## The minimum direct gaps of crystals of space group P2_1/c from calculation

For 10 crystals of space group P2_1/c, the minimum direct gaps given below were calculated with HSE06@PBE in GPAW. All structures were first relaxed with PBE+D3(BJ) and then used for these calculations. The mean atomic mass is not a calculated result but follows directly from the chemical formula.

```
crystal,minimum direct gap (eV),mean atomic mass (u)
LiAuI4,1.2,118.58
ZrSe2,1.5,83.06
As2Se3,1.8,77.35
Sn5O6,2.4,62.69
ZrS2,2.0,51.78
As2S3,2.6,49.20
NaNbCl6,3.9,41.07
AsPS3,2.9,40.42
InH3O3,4.7,23.69
AlH3O3,7.5,11.14
```

The mean atomic mass broadly decreases as the minimum direct gap increases across the table. Sn5O6 is an exception: its minimum direct gap is larger than that of ZrS2 (2.4 eV against 2.0 eV), yet its mean atomic mass is higher (62.69 u against 51.78 u). Among these crystals, the minimum direct gap is largest for AlH3O3 (7.5 eV) and smallest for LiAuI4 (1.2 eV). Averaged over the 3 crystals that contain oxygen, the minimum direct gap is 4.9 eV, against 2.3 eV for the rest.